# Point defects in crystals that contain zirconium, with calculated density of states near the Fermi level, change in volume per atom and distance to the site's neighbours

Each row of the table is one of 11 point defects in crystals that contain zirconium, and the columns give its density of states near the Fermi level, change in volume per atom and distance to the site's neighbours. The numbers were calculated in VASP with PBEsol.

| crystal | crystal structure | defect | DOS within 0.4 eV of the Fermi level (states/eV per atom) | change in volume (%) | mean distance to neighbours (Å) |
|---|---|---|---|---|---|
| ZrCuSiAs | P4/nmm | 25% Hf | 0.2 | -0.38 | 2.76 |
| ZrHfAl6 | I4mm | 11.1% Sc | 0.3 | 0.12 | 2.88 |
| ZrAl3 | I4/mmm | 8.33% Hg | 0.3 | 2.44 | 2.93 |
| ZrHfN2 | P4/mmm | Se-doped, cell of 32 atoms | 0.3 | 4.33 | 2.51 |
| ZrTiSi4 | F222 | 6.25% As | 0.3 | 0.43 | 2.91 |
| ZrHf2TiN4 | Pmmm | O-doped, cell of 32 atoms | 0.3 | 0.15 | 2.31 |
| ZrHfTiN3 | P3m1 | 16.7% S | 0.4 | 7.97 | 2.63 |
| ZrTiTaN3 | P3m1 | W-doped, cell of 24 atoms | 0.4 | -0.22 | 2.19 |
| MgZrGaRu | F-43m | Sc-doped, cell of 32 atoms | 0.6 | -0.15 | 2.78 |
| ZrTi2PtSi4 | Pm | Ge-doped, cell of 32 atoms | 0.6 | 0.54 | 2.68 |
| ZrTi2 | P6/mmm | 25% Y | 1.1 | 2.46 | 3.10 |

The distance to the site's neighbours ranges from 2.19 Å for W-doped ZrTiTaN3 to 3.10 Å for ZrTi2 with 25% Y. We see no clear connection between the distance to the site's neighbours and the change in volume per atom of these crystals. The 4 crystals that contain nitrogen have a mean distance to the site's neighbours of 2.41 Å. The others have a mean of 2.86 Å.